Below are calculated values of the work function and maximum atomic spin moment for 10 films that contain cobalt. The method is PBE, and the program is Quantum ESPRESSO. Before these calculations, the structures were relaxed with PBEsol.

```
crystal        crystal structure                     film  work function (eV)  max. spin moment of an atom (μB)
InCo2Au(100)                   –   7 Å, Co at the surface                 4.5                               1.8
CoNiRu2(110)                Pmmm                    4.2 Å                 5.1                               1.2
CoRh(010)                   Amm2                    7.4 Å                 4.8                               2.0
Co2Rh(001)                     –  12 Å, Co at the surface                 4.4                               1.8
Co3Au(111)            Cu3Au type                    8.4 Å                 5.1                               1.9
FeCo(110)                      –  10 Å, Fe at the surface                 4.9                               2.9
CoAg(001)                      –   8 Å, Co at the surface                 4.4                               2.0
FeCoNi(11-20)               P3m1                    6.1 Å                 4.3                               2.9
CoCu(11-20)              WC type                    7.4 Å                 4.4                               1.8
CoPt(110)                      –   8 Å, Co at the surface                 5.1                               2.1
```

In this table, the work function and the maximum atomic spin moment show no clear relation.